The work function and density of states near the Fermi level of the 7 films with (11-20) faces in the following table are calculated values, obtained with vdW-DF-C09 as implemented in SIESTA 5.4.2. Before these calculations, all structures were relaxed with PBE.

```
crystal,crystal structure,film,work function (eV),DOS within 0.2 eV of the Fermi level (states/eV per atom)
AlWN2(11-20),P3m1,9.0 Å,3.71,0.270
MoSi3C4(11-20),P3m1,7.8 Å,4.82,0.273
CoNiAs2(11-20),P-3m1,3.6 Å,4.87,0.548
Nb2CN(11-20),P3m1,9.9 Å,3.78,0.575
PtTe(11-20),R-3m,4.0 Å,4.64,0.701
CrN(11-20),WC type,9.4 Å,4.56,0.908
FeNi(11-20),WC type,7.6 Å,4.02,1.112
```

At one end of the range stands CoNiAs2(11-20), whose work function of 4.87 eV is the largest in the table, and at the other end AlWN2(11-20), with 3.71 eV. No evident connection between the density of states near the Fermi level and the work function emerges from these data. Taken separately, the 3 crystals that contain nitrogen average 4.02 eV in work function, and the rest average 4.59 eV.